Calculated here with MS2 in GPAW 26.7.0: Fermi velocity and density of states near the Fermi level of 9 crystals of space group R-3m, one row per crystal. Relaxation of the structures was done separately, with PBEsol, ahead of these runs.

| crystal | mean Fermi velocity (×10⁵ m/s) | DOS within 0.2 eV of the Fermi level (states/eV per atom) |
|---|---|---|
| BeSnSe2 | 5.452 | 0.18 |
| AuSbS2 | 6.949 | 0.28 |
| Ga2TeS | 8.592 | 0.42 |
| In2TeS | 7.347 | 0.48 |
| In2AsP | 6.830 | 0.50 |
| Ba2P | 3.476 | 0.53 |
| AlCo | 4.152 | 0.60 |
| Ta2AlC | 4.148 | 0.64 |
| SrLa | 2.601 | 1.72 |

- Of all entries, Ga2TeS comes out with the highest Fermi velocity (8.592 ×10⁵ m/s) and SrLa with the lowest Fermi velocity (2.601 ×10⁵ m/s).
- There is a general tendency for a higher density of states near the Fermi level to come with a lower Fermi velocity.
- Not every pair follows the tendency. The density of states near the Fermi level of In2TeS is higher than that of BeSnSe2 (0.48 states/eV per atom versus 0.18 states/eV per atom), while its Fermi velocity of 7.347 ×10⁵ m/s is higher than the 5.452 ×10⁵ m/s of BeSnSe2.
- Mean Fermi velocity: 7.629 ×10⁵ m/s for the 3 crystals that contain sulfur, 4.443 ×10⁵ m/s for all others.